## Summary of density, formation energy and volume per atom across crystals that contain silicon

Calculated density, formation energy and volume per atom for 11 crystals that contain silicon are tabulated here. Method: PET-OMat-S+D3(BJ), program: UPET. Mean atomic mass comes from the formula alone, not from the calculations.

```
crystal     structure  density (g/cm³)  mean atomic mass (u)  formation energy (eV/atom)  volume per atom (Å³)
Hf3Si3N8           R3              7.5                 52.27                       -1.32                  11.6
SiPbN2           P3m1              7.3                 65.82                       -0.23                  14.9
Cu2HgSiTe4       Aem2              6.5                108.27                       -0.02                  27.5
Si2GeSn3C4         P1              5.8                 53.30                        0.43                  15.2
Si2GeN4        spinel              5.0                 26.40                       -0.90                   8.8
Si3Ge3N8           R3              4.7                 29.59                       -0.67                  10.5
Cd4SiS6            Cc              4.4                 60.92                       -0.73                  22.9
SrSiN2         P2_1/c              4.4                 35.93                       -1.38                  13.6
Si7SnC8          P3m1              3.9                 25.71                       -0.10                  10.9
MgSiN2         Pna2_1              3.2                 20.10                       -1.36                  10.6
Si2CN4           Aea2              2.2                 17.74                       -0.79                  13.2
```

Cu2HgSiTe4 has the largest volume per atom (27.5 Å³), Si2GeN4 the smallest (8.8 Å³). Crystals with a larger volume per atom mostly have a higher mean atomic mass. The comparison between Si2CN4 and Si3Ge3N8 breaks the pattern. The volume per atom is 13.2 Å³ for Si2CN4 and 10.5 Å³ for Si3Ge3N8, but the mean atomic mass of Si2CN4, 17.74 u, is lower than the 29.59 u found for Si3Ge3N8. The 7 crystals that contain nitrogen have a mean volume per atom of 11.9 Å³. The others average 19.1 Å³.